**Calculated elastic constant C13, elastic constant C11 and formation energy for crystals that contain nitrogen**

UPET calculations at the PET-OMat-S+D3(BJ) level gave the elastic constant C13, elastic constant C11 and formation energy of the 15 crystals that contain nitrogen listed here.

| crystal | C13 (GPa) | C11 (GPa) | formation energy (eV/atom) |
|---|---|---|---|
| Hg2BrN (R3m) | 13.5 | 60.11 | 0.377 |
| Sn3N4 (P6_3/m) | 68.5 | 148.24 | 0.156 |
| Ga3Se3N (P-62m) | −1.2 | 14.15 | −0.191 |
| V3In3N8 (P-6) | 76.4 | 95.05 | −0.236 |
| Ga2InN3 (P3m1) | 75.9 | 276.25 | −0.359 |
| ZnSiN2 (R-3m) | 132.8 | 512.85 | −0.531 |
| Al2GaInN4 (P4/mmm) | 131.2 | 427.88 | −0.555 |
| Sc2Al3InN6 (P31m) | 109.9 | 253.43 | −1.274 |
| Hf2CN4 (P-3m1) | 104.8 | 238.36 | −1.282 |
| Sc2AlInN4 (R-3m) | 96.1 | 384.72 | −1.299 |
| Y4AlGaN6 (R3) | 106.0 | 176.48 | −1.360 |
| Y2ScGaN4 (R3m) | 90.9 | 312.40 | −1.470 |
| Sc4Al2GaN7 (R3m) | 100.3 | 431.64 | −1.594 |
| LaNbN2Cl2 (R3m) | 21.4 | 99.47 | −1.605 |
| Sc4InN5 (I4/mmm) | 110.0 | 401.83 | −1.661 |

The elastic constant C11 ranges from 14.15 GPa for Ga3Se3N to 512.85 GPa for ZnSiN2. Where the elastic constant C13 is higher, the elastic constant C11 is mostly higher as well. Compare Y4AlGaN6 and Y2ScGaN4: the elastic constant C13 is 106.0 GPa against 90.9 GPa, the elastic constant C11 176.48 GPa against 312.40 GPa, so Y4AlGaN6 combines a higher elastic constant C13 with an elastic constant C11 that is lower. Averaged over the 5 crystals that contain scandium, the elastic constant C11 is 356.80 GPa. The remaining crystals average 204.88 GPa.